**Overview of minimum direct gaps for crystals that contain oxygen**

This page gives calculated minimum direct gaps for 8 crystals that contain oxygen. The calculations were done in the unnamed plane-wave code at the HSE03 level. The crystal structures had been relaxed with PBE+D3(BJ) before these calculations. Keep in mind that the mean atomic mass is worked out from the formula alone.

| crystal | structure | mean atomic mass (u) | minimum direct gap (eV) |
|---|---|---|---|
| LaBiTe2O | P4/nmm | 123.82 | 0.855 |
| Bi4Se3O3 | C2 | 112.08 | 1.226 |
| LaBiSe2O | P4/nmm | 104.37 | 1.083 |
| Bi4S3O3 | C2 | 98.01 | 1.760 |
| V2O5 | Pmmn | 25.98 | 3.331 |
| Ta2Mo2O11 | R-3m | 48.65 | 3.749 |
| LaBiS2O | P4/nmm | 85.60 | 1.184 |
| NiO2 | P-3m1 | 30.23 | 2.322 |

On the whole, the mean atomic mass and the minimum direct gap move in opposite directions: a higher mean atomic mass tends to come with a smaller minimum direct gap. Bi4Se3O3 and LaBiSe2O do not follow this. The mean atomic mass of Bi4Se3O3 is higher (112.08 u versus 104.37 u), but its minimum direct gap of 1.226 eV is larger than the 1.083 eV of LaBiSe2O. Crystals that contain bismuth (5 of them) have a mean minimum direct gap of 1.222 eV, compared with 3.134 eV for the others.